Calculated quantities: maximum atomic spin moment and density of states near the Fermi level. Set: 8 point defects in crystals that contain gold. Method: PBEsol. Program: VASP.

```
crystal     crystal structure                                                                      defect  max. spin moment of an atom (μB)  DOS within 0.4 eV of the Fermi level (states/eV per atom)
TiAu2                  I4/mmm                                                  Zr-doped, cell of 27 atoms                               0.3                                                       0.66
Co2AuSn                  Pmmm  Sn-on-Au antisite, +1% biaxial strain in the (100) plane, cell of 32 atoms                               0.5                                                       1.07
Ni7Au                   Fm-3m                                                  Zn-doped, cell of 32 atoms                               0.6                                                       1.49
Au                        fcc                                                                    6.25% Co                               1.8                                                       0.49
Ni4CuAuSn2               R-3m                                                                      25% Fe                               2.1                                                       0.73
AuSn                NiAs type                                                  Mo-doped, cell of 32 atoms                               2.3                                                       0.41
Cu3AuSn4                P-3m1                                                  Mn-doped, cell of 32 atoms                               2.8                                                       0.36
MnAuSn           half-Heusler                                                Au vacancy, cell of 23 atoms                               3.9                                                       0.37
```

Density of states near the Fermi level ranges from 0.36 states/eV per atom for Mn-doped Cu3AuSn4 to 1.49 states/eV per atom for Zn-doped Ni7Au. Density of states near the Fermi level and maximum atomic spin moment tend to move in opposite directions in this table. Compare Zn-doped Ni7Au (density of states near the Fermi level 1.49 states/eV per atom, maximum atomic spin moment 0.6 μB) with Zr-doped TiAu2 (density of states near the Fermi level 0.66 states/eV per atom, maximum atomic spin moment 0.3 μB). Here the crystal with the higher density of states near the Fermi level has the larger maximum atomic spin moment.